Calculations with rSCAN in VASP supply the formation energy and band gap of 15 crystals that contain sulfur, and the table collects the results.

| crystal | formation energy (eV/atom) | band gap (eV) |
|---|---|---|
| ReWMoS9 (P3m1) | 0.00 | 0.0 |
| Mg2Cd2SeS3 (Amm2) | -1.19 | 2.1 |
| Sn3Te2S (I4/mmm) | -0.26 | 0.0 |
| GeSb2S4 (I-4m2) | -0.15 | 0.0 |
| Pb4Se3S (Pm-3m) | -0.67 | 0.5 |
| Cd5Se4S (R3m) | -0.75 | 1.0 |
| BaCa2PbBiSbS (I4mm) | -1.18 | 0.6 |
| Pb2SeS (P4/mmm) | -0.68 | 0.5 |
| NiS (NiAs type) | -0.37 | 0.0 |
| HgPbS2 (R-3m) | -0.35 | 0.3 |
| Ag6AsPS6 (R3) | -0.17 | 1.4 |
| Pb2SeS (R-3m) | -0.69 | 0.6 |
| Ge2SeS (P4/mmm) | -0.13 | 0.0 |
| MgCd2Te2S (I-4m2) | -0.77 | 1.6 |
| Mg3HgS4 (P-4m2) | -1.29 | 2.3 |

If we order the crystals by band gap, we see that those with a larger band gap mostly have a lower formation energy, though not in every case. Ag6AsPS6 and Pb2SeS (P4/mmm) run against this tendency. Ag6AsPS6 has the larger band gap (1.4 eV against 0.5 eV), while its formation energy of -0.17 eV/atom is higher than the -0.68 eV/atom of Pb2SeS (P4/mmm).